## Comparing maximum zone-centre phonon frequency without LO shift, minimum optical phonon frequency and density across crystals of space group R3m

All values in the table are calculated results: the maximum zone-centre phonon frequency without LO shift, minimum optical phonon frequency and density of 12 crystals of space group R3m, obtained with PBE in SIESTA 5.4.2.

<table>
<tr><th>crystal</th><th>max. phonon at Γ, no LO shift (cm⁻¹)</th><th>min. optical phonon at Γ (cm⁻¹)</th><th>density (g/cm³)</th></tr>
<tr><td>Zn4CdSe4S</td><td>318</td><td>23</td><td>5.0</td></tr>
<tr><td>InAlSb2</td><td>304</td><td>41</td><td>4.8</td></tr>
<tr><td>KNbSe3</td><td>261</td><td>41</td><td>4.4</td></tr>
<tr><td>ZnSnO2</td><td>486</td><td>42</td><td>5.8</td></tr>
<tr><td>MgCdSe2</td><td>275</td><td>47</td><td>4.3</td></tr>
<tr><td>ZnSiSb2</td><td>345</td><td>47</td><td>4.8</td></tr>
<tr><td>AlInSbP</td><td>403</td><td>52</td><td>4.3</td></tr>
<tr><td>GaInAsP</td><td>305</td><td>56</td><td>4.7</td></tr>
<tr><td>AlGaSbAs</td><td>314</td><td>57</td><td>4.5</td></tr>
<tr><td>Ga2AsP</td><td>340</td><td>68</td><td>4.5</td></tr>
<tr><td>Al2AsP</td><td>413</td><td>90</td><td>3.0</td></tr>
<tr><td>TiSiC2</td><td>736</td><td>165</td><td>3.5</td></tr>
</table>

In general, the density goes down as the minimum optical phonon frequency goes up, although not in every case. ZnSiSb2 and KNbSe3 depart from this pattern. The minimum optical phonon frequency is higher for ZnSiSb2 (47 cm⁻¹) than for KNbSe3 (41 cm⁻¹), yet the density of ZnSiSb2, at 4.8 g/cm³, is higher than the 4.4 g/cm³ found for KNbSe3. Looking at the density, the two ends are ZnSnO2 (5.8 g/cm³) and Al2AsP (3.0 g/cm³).